For 10 crystals that contain tellurium, we calculated the formation energy, lattice thermal conductivity at 300 K and mean nearest-neighbour distance with PET-MAD-S 1.6+D3(BJ) in UPET, and the results are listed in the table. The mean atomic mass follows from the formula of each crystal and was not calculated.

| crystal | structure | formation energy (eV/atom) | lattice thermal conductivity at 300 K (W/(m K)) | mean nearest-neighbour distance (Å) | mean atomic mass (u) |
|---|---|---|---|---|---|
| Cd3Hg2Te5 | R3m | -0.403 | 1.22 | 2.8209 | 138 |
| SbTeI | P3m1 | -0.404 | 2.18 | 3.0524 | 125 |
| Cd4HgTe3Se2 | R3m | -0.527 | 1.11 | 2.7217 | 119 |
| BiTeI | P3m1 | -0.553 | 2.24 | 3.1164 | 154 |
| Cd3Te2Se | I-4m2 | -0.599 | 3.63 | 2.7419 | 112 |
| ZnCd4Te3Se2 | R3m | -0.616 | 3.18 | 2.6542 | 106 |
| Cd3Te2S | I-4m2 | -0.617 | 3.12 | 2.6929 | 104 |
| MgCd4Te3Se2 | R3m | -0.722 | 3.13 | 2.6941 | 101 |
| Mg2Cd3Te5 | R3m | -0.753 | 4.06 | 2.7950 | 102 |
| Mg3Te2S | I-4m2 | -1.243 | 10.74 | 2.6276 | 60 |

In most cases, going to a crystal with a higher lattice thermal conductivity at 300 K brings a lower formation energy. The tendency does not hold everywhere. Take Cd3Te2Se and Cd3Te2S: Cd3Te2Se has the higher lattice thermal conductivity at 300 K, 3.63 W/(m K) against 3.12 W/(m K), but its formation energy of -0.599 eV/atom is higher than the -0.617 eV/atom of Cd3Te2S. Of all the crystals listed, Mg3Te2S has the highest lattice thermal conductivity at 300 K (10.74 W/(m K)) and Cd4HgTe3Se2 the lowest (1.11 W/(m K)).